The table below lists the band gap, ionisation energy and electron affinity of 7 films that contain oxygen, all calculated with PBEsol in SIESTA 5.4.2. Before these calculations were made, each structure was relaxed using HSE06.

| crystal | crystal structure | film | band gap (eV) | ionisation energy (eV) | electron affinity (eV) |
|---|---|---|---|---|---|
| LaNbO4(101) | I4_1/a | 4.9 Å | 4.422 | 6.5 | 2.08 |
| TiZnO3(10-11) | R-3 | 12.5 Å | 3.028 | 6.7 | 3.64 |
| Sr3Al2O6(101) | I4/mmm | 3.7 Å | 2.862 | 4.7 | 1.86 |
| SrSnO3(001) | Pnma | 8.6 Å | 1.224 | 5.6 | 4.40 |
| BaY2NiO5(100) | Immm | 3.7 Å | 1.118 | 3.5 | 2.33 |
| AlWO4(110) | C2/m | 9.7 Å | 1.004 | 5.3 | 4.32 |
| LaZnPO(100) | P4/nmm | 6.0 Å | 0.770 | 3.7 | 2.90 |

- Looking down the band gap column, the values run from 0.770 eV for LaZnPO(100) up to 4.422 eV for LaNbO4(101).
- As a general tendency, where the band gap is larger, the ionisation energy is higher too.
- Compare LaNbO4(101) with TiZnO3(10-11): LaNbO4(101) has the larger band gap, 4.422 eV as against 3.028 eV, and yet its ionisation energy (6.5 eV) is lower than that of TiZnO3(10-11) (6.7 eV).